The table below lists the mean nearest-neighbour distance and band gap of 11 crystals of space group Pmm2, as calculated with PW91 in VASP. Unlike the other columns, the mean atomic mass was not calculated but derived from the formula.

```
crystal       mean atomic mass (u)  mean nearest-neighbour distance (Å)  band gap (eV)
AlGaIn2SbAs3                  84.1                                2.579          0.000
TiSnPb2O6                     67.7                                2.065          1.915
AlGa3SbP3                     56.4                                2.423          0.471
AlTlAsP                       84.3                                2.494          0.000
AlInAsP                       61.9                                2.475          0.882
AlGa3SbAs3                    72.8                                2.513          0.148
HfTiPb2O6                     73.7                                2.054          2.330
ZrTiPb2O6                     64.9                                2.045          2.328
YScAl2N4                      30.5                                2.112          0.838
YAlAsP                        55.4                                2.525          0.580
PtIr5W6                      188.3                                2.741          0.000
```

For most entries, a larger band gap is accompanied by a smaller mean nearest-neighbour distance. An exception is found in YAlAsP and AlTlAsP: YAlAsP has the larger band gap of the two (0.580 eV against 0.000 eV), yet its mean nearest-neighbour distance is larger than that of AlTlAsP (2.525 Å against 2.494 Å). The smallest mean nearest-neighbour distance is obtained for ZrTiPb2O6, with 2.045 Å, and the largest for PtIr5W6, with 2.741 Å.

The band gaps given here were calculated with PW91 and are therefore usually smaller than measured ones.